For 8 crystals that contain scandium, I calculated the volume per atom and density of states near the Fermi level with PBE, using CP2K. The values are collected below.

| crystal | volume per atom (Å³) | DOS within 0.2 eV of the Fermi level (states/eV per atom) |
|---|---|---|
| MgSc2V2Cd (Cmmm) | 19.64 | 0.8 |
| ScZrIr4 (F-43m) | 16.90 | 0.7 |
| ScTaZnPt (P4mm) | 17.37 | 0.7 |
| Sc2AlC2 (I4/mmm) | 13.76 | 0.5 |
| ScAg2 (I4/mmm) | 18.96 | 0.4 |
| ScZn2Au (Heusler) | 16.55 | 0.3 |
| LaScB4C4 (P4/m) | 10.59 | 0.2 |
| MgScHC (P4/mmm) | 11.70 | 0.1 |

The density of states near the Fermi level ranges from 0.1 states/eV per atom for MgScHC to 0.8 states/eV per atom for MgSc2V2Cd. On the whole, the volume per atom follows the density of states near the Fermi level: where the density of states near the Fermi level is higher, the volume per atom is usually larger too. Compare ScZrIr4 with ScAg2. The density of states near the Fermi level is 0.7 states/eV per atom for ScZrIr4 and 0.4 states/eV per atom for ScAg2, so it is higher for ScZrIr4, yet the volume per atom of ScZrIr4, 16.90 Å³, is smaller than the 18.96 Å³ of ScAg2. Averaged over the 3 crystals that contain carbon, the density of states near the Fermi level is 0.3 states/eV per atom. For the rest of the table the mean is 0.6 states/eV per atom.